## Computed mean nearest-neighbour distances of selected crystals that contain molybdenum

For 12 crystals that contain molybdenum, the mean nearest-neighbour distances given here were calculated with MACE-MPA-0, using MACE. While the other quantities are calculated, the mean atomic mass is fixed by the chemical formula.

| crystal | structure | mean nearest-neighbour distance (Å) | mean atomic mass (u) |
|---|---|---|---|
| CrAgMoBiO8 | I-4 | 1.8684 | 49 |
| HfMoO5 | I4mm | 1.8795 | 51 |
| CrMoB4 | R-3m | 1.9083 | 32 |
| Ti2CrMo3N6 | P-31m | 2.1226 | 43 |
| Sr2ZnMoO6 | Fm-3m | 2.1321 | 43 |
| HfMoN2 | Pmmn | 2.1811 | 76 |
| NiMo | Pmma | 2.5948 | 77 |
| Zn2CoMo | P4/mmm | 2.5988 | 71 |
| RuMo | CsCl type | 2.6901 | 99 |
| TaNbW2Mo2 | Amm2 | 2.7378 | 139 |
| RuMo | P4/mmm | 2.7492 | 99 |
| Au3Pt3Mo2 | P4mm | 2.8079 | 171 |

The mean nearest-neighbour distance ranges from 1.8684 Å for CrAgMoBiO8 to 2.8079 Å for Au3Pt3Mo2. Crystals with a higher mean atomic mass tend, on the whole, to have a larger mean nearest-neighbour distance as well. The tendency does not hold for HfMoO5 and Sr2ZnMoO6. With a mean atomic mass of 51 u, HfMoO5 exceeds Sr2ZnMoO6 (43 u) in this respect, but its mean nearest-neighbour distance of 1.8795 Å is smaller than that of Sr2ZnMoO6, which is 2.1321 Å.